## Static permittivity, birefringence and density across a set of crystals that contain oxygen

The table below lists the static permittivity, birefringence and density of 6 crystals that contain oxygen, all calculated with PBEsol in VASP.

| crystal | static relative permittivity | birefringence, extraordinary less ordinary index | density (g/cm³) |
|---|---|---|---|
| AlGaAg2O4 (P-3m1) | 11.0 | -0.164 | 6.8 |
| Al2GaInO6 (P-3m1) | 12.0 | -0.068 | 5.4 |
| ScInO3 (R3m) | 15.6 | -0.039 | 5.4 |
| Sr2MgSO6 (Fm-3m) | 14.3 | 0.000 | 5.1 |
| MgAlGaO4 (R3m) | 12.8 | 0.000 | 4.2 |
| AlNO4 (P3_221) | 7.9 | 0.029 | 3.0 |

At 6.8 g/cm³, the density of AlGaAg2O4 is highest among these crystals, and at 3.0 g/cm³, that of AlNO4 is lowest. Sorting the crystals by density reveals a general tendency for the birefringence to be lower where the density is higher.